Net spin moment per atom and degree of spin polarisation near the Fermi level of elemental crystals

The net spin moment per atom and degree of spin polarisation near the Fermi level of 8 elemental crystals are shown below. They were computed with Quantum ESPRESSO 7.5 at the r2SCAN level. Before the calculations, all structures were relaxed with PBE.

| crystal | structure | net moment per atom (μB) | degree of spin polarisation (%) |
|---|---|---|---|
| Ni | bcc | 0.65 | 80.36 |
| Ni | hcp | 0.73 | 85.71 |
| Co | hcp | 1.80 | 68.87 |
| Co | fcc | 1.85 | 61.83 |
| Co | bcc | 1.98 | 73.07 |
| Mn | bcc | 2.52 | 10.75 |
| Fe | bcc | 2.71 | 65.95 |
| Fe | fcc | 2.72 | 65.02 |

Most crystals with a higher degree of spin polarisation near the Fermi level show a smaller net spin moment per atom. The tendency does not hold for Fe (bcc) and Co (fcc). The degree of spin polarisation near the Fermi level of Fe (bcc) is higher: 65.95 % against 61.83 %. But its net spin moment per atom is larger: 2.71 μB against 1.85 μB.